Calculations with HSEsol in VASP 6.6.1 gave the minimum direct gaps of 6 crystals of space group C2/m. The table shows the results. A separate relaxation with r2SCAN+D3(BJ) gave the crystal structures used here. The mean atomic mass comes from the chemical formula, not from the calculations.

| crystal | minimum direct gap (eV) | mean atomic mass (u) |
|---|---|---|
| GaS | 2.7 | 50.89 |
| GaSe | 2.0 | 74.35 |
| InSbS | 1.8 | 89.55 |
| GaTe | 1.6 | 98.66 |
| Sb2TeSe2 | 0.3 | 105.81 |
| Sb4Te5Se | 0.2 | 120.40 |

The minimum direct gap ranges from 0.2 eV for Sb4Te5Se to 2.7 eV for GaS. Ranking the crystals by mean atomic mass gives the reverse of their ranking by minimum direct gap, without exception. The series GaS 2.7 eV, GaSe 2.0 eV, GaTe 1.6 eV changes one element down a group. Its minimum direct gap goes down at each step. A mean minimum direct gap of 0.7 eV holds for the 3 crystals that contain tellurium. The other crystals have a mean minimum direct gap of 2.2 eV.